Surface energy, density of states near the Fermi level and work function, computed for films with (110) faces that contain copper

This table contains 9 films with (110) faces that contain copper with their surface energy, density of states near the Fermi level and work function, calculated with r2SCAN in GPAW.

| crystal | crystal structure | film | surface energy (J/m²) | DOS within 0.2 eV of the Fermi level (states/eV per atom) | work function (eV) |
|---|---|---|---|---|---|
| TaAlCu2(110) | P4/mmm | 10.1 Å | 2.0 | 0.552 | 4.43 |
| TiAlCoCu(110) | Pmm2 | 8.7 Å | 1.6 | 0.924 | 4.45 |
| Ti2CuRu(110) | P4/mmm | 8.6 Å | 2.1 | 0.836 | 4.34 |
| Zr2Cu(110) | I4/mmm | 9.0 Å | 1.9 | 1.246 | 3.83 |
| AlNiCu(110) | I4mm | 6.2 Å | 1.6 | 0.407 | 4.84 |
| TiAlCu2(110) | Heusler | 8.4 Å | 1.9 | 0.589 | 4.62 |
| Al3NiCuPt(110) | P4mm | 6.3 Å | 1.3 | 0.361 | 4.75 |
| Al2CuIr(110) | Cmme | 6.4 Å | 1.8 | 0.456 | 4.83 |
| Al3CuRu2(110) | P4/mmm | 8.6 Å | 2.0 | 0.451 | 4.76 |

Density of states near the Fermi level and work function tend to move in opposite directions across the table. Al2CuIr(110) departs from the tendency relative to Al3NiCuPt(110): density of states near the Fermi level 0.456 states/eV per atom against 0.361 states/eV per atom, work function 4.83 eV against 4.75 eV. Its work function is thus larger although its density of states near the Fermi level is higher. Of all entries, AlNiCu(110) has the largest work function, at 4.84 eV, and Zr2Cu(110) the smallest, at 3.83 eV.